Below are calculated values of the substitution energy, change in volume per atom and distance to the site's neighbours for 17 point defects in crystals that contain tungsten. The method throughout was PET-OMat-S+D3(BJ), run in UPET.

```
crystal    crystal structure                                                                defect  substitution energy (eV)  change in volume (%)  mean distance to neighbours (Å)
WMoSe2S2                P3m1                                            Ta-doped, cell of 24 atoms                     -0.81                 0.552                           2.4980
WTeSe                   P3m1                                             V-doped, cell of 36 atoms                     -0.65                -0.697                           2.5082
W2TeSeS2                P3m1                                            Mo-doped, cell of 24 atoms                     -0.42                -0.112                           2.5594
WSeS                   P-6m2                                            Mo-doped, cell of 24 atoms                     -0.19                -0.125                           2.4176
ZrWN2                    P-6                                            Hf-doped, cell of 36 atoms                      0.16                -0.111                           2.0945
WMoSe3S                 P3m1     P-doped, −2% biaxial strain in the (0001) plane, cell of 24 atoms                      0.76                -0.759                           2.4499
W3MoSe2S6                 Pm                                            Br-doped, cell of 24 atoms                      1.10                 1.327                           2.6147
WSe2                P6_3/mmc  As-doped, +2.4% biaxial strain in the (0001) plane, cell of 24 atoms                      1.12                -0.204                           2.5682
WS2                 P6_3/mmc                                            Mn-doped, cell of 24 atoms                      1.24                -1.574                           2.3128
W4SeS7                    Cm                                             P-doped, cell of 24 atoms                      1.47                -0.373                           2.4474
W2Mo2SeS7                 Cm                                             P-doped, cell of 24 atoms                      1.49                -0.307                           2.4488
W3MoS8                  Pmm2                                            As-doped, cell of 24 atoms                      1.74                 0.304                           2.5640
WSnSeS3                 P3m1    Bi-doped, −1% biaxial strain in the (0001) plane, cell of 24 atoms                      1.74                 0.750                           2.8801
W2Mo2TeS7               P3m1                                            As-doped, cell of 36 atoms                      1.77                 0.129                           2.5687
WMoTe2S2                  Cm                                            Sb-doped, cell of 36 atoms                      3.85                 2.381                           2.8154
WMoSe4                 P-6m2  Bi-doped, +2.4% biaxial strain in the (0001) plane, cell of 24 atoms                      4.36                 1.551                           2.8049
WMo3Se3S5                 Cm                                            Sb-doped, cell of 24 atoms                      4.96                 3.306                           2.6453
```

Change in volume per atom runs from -1.574 % for Mn-doped WS2 up to 3.306 % for Sb-doped WMo3Se3S5. There is a general tendency in the table for a larger distance to the site's neighbours to go with a larger change in volume per atom, although it does not hold for every pair. It does not hold for V-doped WTeSe against Hf-doped ZrWN2: distance to the site's neighbours 2.5082 Å against 2.0945 Å, but change in volume per atom -0.697 % against -0.111 %, so the change in volume per atom of V-doped WTeSe is smaller. Br-doped W3MoSe2S6 and Sb-doped WMo3Se3S5 have almost the same distance to the site's neighbours (2.6147 Å and 2.6453 Å), yet their values of change in volume per atom differ clearly: 1.327 % against 3.306 %. Of the crystals listed, 9 contain molybdenum. Their mean change in volume per atom is 0.943 %, whilst the others come to -0.306 %. Defect energies are given for neutral defects, with atoms exchanged with the pure elements.